# Point defects in crystals that contain silicon: change in volume per atom and distance to the site's neighbours

The table below lists the change in volume per atom and distance to the site's neighbours of 13 point defects in crystals that contain silicon, all calculated with PET-OMat-S in UPET 0.3.1.

| crystal | crystal structure | defect | change in volume (%) | mean distance to neighbours (Å) |
|---|---|---|---|---|
| Sc2Si2O7 | C2/m | 25% Pb | 4.7 | 2.3647 |
| Ca3SiO | Imma | 8.33% S | 2.8 | 2.5938 |
| TaSiC2 | P3m1 | As-doped, cell of 36 atoms | 2.8 | 2.4550 |
| ZrSi2Ge3N8 | Imm2 | Sn-doped, cell of 28 atoms | 2.5 | 2.1439 |
| SrNbRu2Si2 | P4mm | 12.5% Bi | 1.9 | 2.8921 |
| Si3N4 | I-43d | 12.5% O | 1.3 | 1.8293 |
| TiPtSi2 | Pmn2_1 | 25% Ta | 0.8 | 2.7502 |
| SiGe5N8 | Pm | Al-doped, cell of 28 atoms | 0.2 | 1.8684 |
| Si5Ge2 | Cm | 12.5% As | 0.0 | 2.4556 |
| BaSi2 | Pnma | 6.25% F | -0.8 | 2.6023 |
| SiC | P6_3mc | 6.25% N | -0.8 | 1.9204 |
| MoSi2 | P6_222 | 16.7% V | -0.9 | 2.6059 |
| SiGe2Sn | P-4m2 | 12.5% Ga | -1.5 | 2.4769 |

The largest distance to the site's neighbours here belongs to SrNbRu2Si2 with 12.5% Bi, at 2.8921 Å. The smallest distance to the site's neighbours belongs to Si3N4 with 12.5% O, at 1.8293 Å. Comparing the distance to the site's neighbours with the change in volume per atom across the table, there is no clear pattern. As-doped TaSiC2 and SiGe2Sn with 12.5% Ga have nearly the same distance to the site's neighbours (2.4550 Å and 2.4769 Å), but clearly different values of change in volume per atom: 2.8 % and -1.5 %. For the 3 crystals that contain nitrogen, the mean distance to the site's neighbours is 1.9472 Å. For all the others it is 2.5117 Å.